Calculated effective hole mass and minimum direct gap of crystals that contain lithium

The following table contains 7 crystals that contain lithium. For each, the effective hole mass and minimum direct gap were computed with optB88-vdW in SIESTA.

```
crystal     structure  hole mass (mₑ)  minimum direct gap (eV)
LiLu4ScS8       F-43m            0.70                    1.924
LiScS2           R-3m            0.52                    2.375
NaLiAl2Se4     C222_1            0.88                    2.539
Li3PS4          I-42m            1.29                    2.621
NaLiCrO4         Cmcm            2.94                    2.629
NaLiAl2S4      C222_1            1.07                    3.427
LiScO2       P6_3/mmc            1.15                    3.828
```

There is a general tendency for the effective hole mass to be larger in crystals with a larger minimum direct gap. One departure from the trend concerns NaLiAl2S4 and Li3PS4. With a minimum direct gap of 3.427 eV, NaLiAl2S4 lies above Li3PS4 at 2.621 eV, but its effective hole mass, 1.07 mₑ, is smaller than that of Li3PS4, 1.29 mₑ.